# Computed electron affinity, ionisation energy and minimum direct gap for films with (11-20) faces

I calculated the electron affinity, ionisation energy and minimum direct gap of 9 films with (11-20) faces with r2SCAN+SOC in the unnamed plane-wave code, and the table below lists the results. The structures are not relaxed at this level. I took them from an r2SCAN relaxation done beforehand.

```
crystal,crystal structure,film,electron affinity (eV),ionisation energy (eV),minimum direct gap (eV)
InP(11-20),wurtzite,10.4 Å,3.860,5.51,1.65
InCdSbS(11-20),R3m,8.8 Å,3.823,5.27,1.45
Ge3Sn(11-20),P3m1,"8.3 Å, H-capped",3.376,4.70,1.45
HgGeS(11-20),P3m1,5.3 Å,4.305,5.56,1.35
CuGeAsSe(11-20),R3m,3.9 Å,4.214,5.32,1.13
SrCuAs(11-20),P6_3/mmc,4.2 Å,2.456,3.54,1.11
CuSiAsS(11-20),R3m,9.4 Å,4.812,5.24,0.74
BaHfAs2(11-20),R-3m,8.0 Å,2.928,3.47,0.54
Sr2Au2AsP(11-20),P-6m2,11.0 Å,3.607,3.80,0.21
```

On the whole the ionisation energy goes up with the electron affinity, with some exceptions. I note CuSiAsS(11-20) as an exception. Against InP(11-20), it has the larger electron affinity (4.812 eV against 3.860 eV), while its ionisation energy is lower (5.24 eV against 5.51 eV). Taking only the 3 crystals that contain sulfur, I get a mean electron affinity of 4.313 eV. The others give 3.407 eV.